### Computed mean nearest-neighbour distance and surface energy for films that contain aluminium

Using SevenNet with SevenNet-l3i5, I obtained the mean nearest-neighbour distance and surface energy of 18 films that contain aluminium, listed in the table below.

```
crystal,crystal structure,film,mean nearest-neighbour distance (Å),surface energy (J/m²)
AlGaO3(0001),R-3,4.4 Å,1.821,0.99
AlGa2N3(100),Imm2,4.7 Å,1.863,1.91
NaLiAl2O4(010),C2/m,4.3 Å,1.917,1.72
AlB2AsP2(11-20),P3m1,5.0 Å,2.022,0.93
Al4AsP3(11-20),R3m,5.9 Å,2.361,0.88
AlNi(10-10),R-3m,5.5 Å,2.422,1.75
GaAl3As4(010),Cm,4.0 Å,2.428,0.52
Al2CoRu(110),P4/mmm,4.1 Å,2.449,2.15
MnAl2Co(110),P4/mmm,4.0 Å,2.477,1.88
Al3Ni(11-20),R-3m,7.2 Å,2.484,1.22
AlGaIn2As4(010),Cm,4.2 Å,2.498,0.43
Al2Cu(110),antifluorite,4.0 Å,2.505,1.25
TiAl3NiPt(010),Amm2,3.9 Å,2.536,1.41
GdAl3Cu(100),I4mm,8.3 Å,2.563,1.15
Al3Rh(111),Cu3Au type,8.9 Å,2.609,0.62
TiAl4Cu(010),Amm2,3.9 Å,2.617,1.28
ZnAl(11-20),R-3m,8.6 Å,2.661,0.76
Ti3Al2Cu(001),P2/m,20.4 Å,2.705,1.40
```

The surface energy and the mean nearest-neighbour distance do not appear to be related in any clear way here. Of the crystals in the table, 4 contain arsenic. Their mean surface energy is 0.69 J/m², while that of the others is 1.39 J/m².